The table below lists the outward shift of the neighbours and defect formation energy of 16 nitrogen vacancies, as calculated with PET-OMat-S in UPET 0.3.1.

```json
[
  {"crystal": "AlIn5N6", "crystal structure": "P3m1", "defect": "N vacancy (site 5 of 6), cell of 35 atoms", "mean outward shift of neighbours (Å)": -0.066, "defect formation energy (eV)": 1.00},
  {"crystal": "ScV4N5", "crystal structure": "P4/mmm", "defect": "N vacancy (4-fold site), cell of 29 atoms", "mean outward shift of neighbours (Å)": -0.056, "defect formation energy (eV)": 3.68},
  {"crystal": "Sc2AlGaN4", "crystal structure": "P3m1", "defect": "N vacancy (next to 1 Al and 3 Sc), cell of 31 atoms", "mean outward shift of neighbours (Å)": -0.034, "defect formation energy (eV)": 3.50},
  {"crystal": "Ga3NO3", "crystal structure": "R-3m", "defect": "N vacancy, cell of 27 atoms", "mean outward shift of neighbours (Å)": -0.017, "defect formation energy (eV)": 2.74},
  {"crystal": "VMo3N4", "crystal structure": "P-3m1", "defect": "N vacancy (next to 6 Mo), cell of 31 atoms", "mean outward shift of neighbours (Å)": -0.013, "defect formation energy (eV)": 1.34},
  {"crystal": "Sc2AlIn2N5", "crystal structure": "C2/m", "defect": "N vacancy (next to 2 In and 4 Sc), cell of 29 atoms", "mean outward shift of neighbours (Å)": -0.010, "defect formation energy (eV)": 2.17},
  {"crystal": "Hf2TaNbN4", "crystal structure": "P3m1", "defect": "N vacancy (next to 3 Hf and 3 Ta), cell of 31 atoms", "mean outward shift of neighbours (Å)": -0.004, "defect formation energy (eV)": 2.89},
  {"crystal": "Ti4NbN5", "crystal structure": "R-3m", "defect": "N vacancy (site 1 of 3), cell of 39 atoms", "mean outward shift of neighbours (Å)": -0.002, "defect formation energy (eV)": 1.87},
  {"crystal": "ScGaN2", "crystal structure": "P3m1", "defect": "N vacancy (next to 3 Ga and 1 Sc), cell of 35 atoms", "mean outward shift of neighbours (Å)": -0.001, "defect formation energy (eV)": 2.47},
  {"crystal": "TaMoN2", "crystal structure": "P6_3/mmc", "defect": "N vacancy, cell of 31 atoms", "mean outward shift of neighbours (Å)": 0.010, "defect formation energy (eV)": 3.07},
  {"crystal": "Al5InN6", "crystal structure": "Cm", "defect": "N vacancy (site 3 of 6), cell of 35 atoms", "mean outward shift of neighbours (Å)": 0.031, "defect formation energy (eV)": 4.59},
  {"crystal": "Si5GeN8", "crystal structure": "F-43m", "defect": "N vacancy (next to 4 Si), cell of 27 atoms", "mean outward shift of neighbours (Å)": 0.031, "defect formation energy (eV)": 4.12},
  {"crystal": "GaInN2", "crystal structure": "P3m1", "defect": "N vacancy (next to 3 Ga and 1 In), cell of 35 atoms", "mean outward shift of neighbours (Å)": 0.044, "defect formation energy (eV)": 1.97},
  {"crystal": "BN", "crystal structure": "Cmc2_1", "defect": "N vacancy, +1% biaxial strain in the (11-20) plane, cell of 31 atoms", "mean outward shift of neighbours (Å)": 0.046, "defect formation energy (eV)": 5.63},
  {"crystal": "Hf2CN", "crystal structure": "P-3m1", "defect": "N vacancy, cell of 35 atoms", "mean outward shift of neighbours (Å)": 0.057, "defect formation energy (eV)": 2.70},
  {"crystal": "Ti3Nb2CN4", "crystal structure": "Cm", "defect": "N vacancy (site 4 of 4), cell of 29 atoms", "mean outward shift of neighbours (Å)": 0.091, "defect formation energy (eV)": 2.25}
]
```

No clear connection between the defect formation energy and the outward shift of the neighbours can be seen among these crystals. The defect formation energy is highest for the N vacancy in BN, at 5.63 eV, and lowest for the N vacancy in AlIn5N6, at 1.00 eV. Only neutral defects are treated, and the exchange of atoms is taken with respect to the pure elements.